**Density of states near the Fermi level and lattice parameter a across a set of crystals with the Heusler structure**

For 7 crystals with the Heusler structure, the density of states near the Fermi level and lattice parameter a were calculated with revPBE using SIESTA, and the results are collected in the following table. The mean atomic mass given in the table is not a calculated result but follows directly from the chemical formula.

| crystal | mean atomic mass (u) | DOS within 0.2 eV of the Fermi level (states/eV per atom) | a (Å) |
|---|---|---|---|
| Hf2TiMo | 125.2 | 1.521 | 6.79 |
| ScCd2Ru | 92.7 | 1.206 | 6.74 |
| Ni2AuBi | 130.8 | 0.620 | 6.37 |
| Ni2AuPb | 130.4 | 0.776 | 6.33 |
| ScZn2Ru | 69.2 | 1.094 | 6.32 |
| ZnAl2Pd | 56.4 | 0.491 | 6.26 |
| Ni2AuSb | 109.0 | 0.642 | 6.24 |

At 1.521 states/eV per atom, the density of states near the Fermi level of Hf2TiMo is highest among these crystals, and at 0.491 states/eV per atom, that of ZnAl2Pd is lowest. Sorting the crystals by lattice parameter a reveals a general tendency for the density of states near the Fermi level to be higher where the lattice parameter a is larger. The trend does not hold for every pair. For Ni2AuBi the lattice parameter a is 6.37 Å, larger than the 6.32 Å of ScZn2Ru, but the density of states near the Fermi level of Ni2AuBi is 0.620 states/eV per atom, which is lower than the 1.094 states/eV per atom found for ScZn2Ru.